## Mean nearest-neighbour distance, minimum direct gap, surface energy and electron affinity for a set of films that contain aluminium

Set out below are the mean nearest-neighbour distance, minimum direct gap, surface energy and electron affinity of 8 films that contain aluminium. Every value was calculated with VASP 6.6.1, using PBEsol.

```
crystal          crystal structure    film  mean nearest-neighbour distance (Å)  minimum direct gap (eV)  surface energy (J/m²)  electron affinity (eV)
AlGa5P6(010)                    Cm  17.3 Å                                 2.34                    1.457                   0.88                    4.43
AlB4As5(11-20)                 R3m   3.5 Å                                 2.02                    1.483                   0.84                    4.18
GaAlSb2(11-20)                 R3m   8.7 Å                                 2.65                    0.962                   0.59                    4.13
Al2In3SbP4(010)                 Cm   4.1 Å                                 2.42                    1.638                   0.56                    3.88
ZnAlAsSe(11-20)                R3m   8.0 Å                                 2.41                    1.925                   0.60                    3.84
ScAlP2(11-20)                 P3m1   6.0 Å                                 2.38                    1.117                   0.85                    3.83
GaAlN2(110)                 P4/mmm  10.4 Å                                 2.05                    1.407                   1.24                    3.72
ScAl3N4(11-20)                P3m1   6.4 Å                                 1.86                    2.647                   1.86                    2.54
```

- The extremes of mean nearest-neighbour distance are found in GaAlSb2(11-20) (2.65 Å) and ScAl3N4(11-20) (1.86 Å).
- The mean nearest-neighbour distance and the surface energy broadly move in opposite directions: where the one is larger, the other is usually lower.
- Compare AlGa5P6(010) with AlB4As5(11-20). With 2.34 Å against 2.02 Å, AlGa5P6(010) has a larger mean nearest-neighbour distance, yet its surface energy of 0.88 J/m² is higher than the 0.84 J/m² of AlB4As5(11-20).